**Maximum shift of a host atom and gap between filled and empty levels for a set of point defects in crystals that contain cadmium**

For 16 point defects in crystals that contain cadmium, we calculated maximum shift of a host atom and gap between filled and empty levels with PBEsol, using VASP 6.6.1. The results are given in the following table.

| crystal | crystal structure | defect | max. shift of a host atom (Å) | gap between filled and empty levels (eV) |
|---|---|---|---|---|
| MgZn4CdO6 | P2/m | O vacancy (site 3 of 4), cell of 23 atoms | 0.06 | 0.314 |
| CdGeAs2 | I-42d | Ge-on-Cd antisite, cell of 32 atoms | 0.09 | 0.000 |
| Zn5CdSe3S3 | P3m1 | S-on-Se antisite (next to 3 Cd and 1 Zn), cell of 36 atoms | 0.10 | 0.994 |
| Zn2CdSeS2 | I-4m2 | Cu interstitial, cell of 31 atoms | 0.10 | 0.000 |
| ScInCdO4 | R3m | Cd interstitial, cell of 29 atoms | 0.18 | 0.430 |
| ZnCdSe2 | P3m1 | Cd vacancy (site 1 of 2), cell of 31 atoms | 0.28 | 0.000 |
| Cd2HgTe3 | I-4m2 | Hg vacancy, cell of 29 atoms | 0.31 | 0.000 |
| ZnAl4CdO8 | Cm | Al vacancy (site 2 of 4), cell of 27 atoms | 0.31 | 0.000 |
| Be3CdSe3S | R3m | Cd-on-S antisite, cell of 32 atoms | 0.38 | 0.307 |
| Sr5CdO6 | Pmmm | Li interstitial, cell of 25 atoms | 0.47 | 0.000 |
| Zn2CdO3 | P6_3mc | O vacancy (next to 1 Cd and 3 Zn), cell of 35 atoms | 0.48 | 0.487 |
| Zn2Cd2SeS3 | P3m1 | S vacancy (site 2 of 3), cell of 31 atoms | 0.49 | 0.909 |
| MgZn2Cd3O6 | P3m1 | O vacancy (site 4 of 6), cell of 35 atoms | 0.51 | 0.000 |
| ZnCdSiO4 | I2_12_12_1 | Si-on-Cd antisite, cell of 28 atoms | 0.61 | 0.585 |
| HgCdTe2 | P3m1 | H interstitial, cell of 37 atoms | 0.61 | 0.000 |
| MgCd4Te4Se | Cm | Kr interstitial, cell of 31 atoms | 1.71 | 0.785 |

For these crystals, knowing the maximum shift of a host atom says little about the gap between filled and empty levels. The maximum shift of a host atom ranges from 0.06 Å for the O vacancy in MgZn4CdO6 to 1.71 Å for the Kr interstitial in MgCd4Te4Se. If the table is split into the 3 crystals that contain tellurium and the remainder, the mean maximum shift of a host atom is 0.88 Å in the first group and 0.31 Å in the second.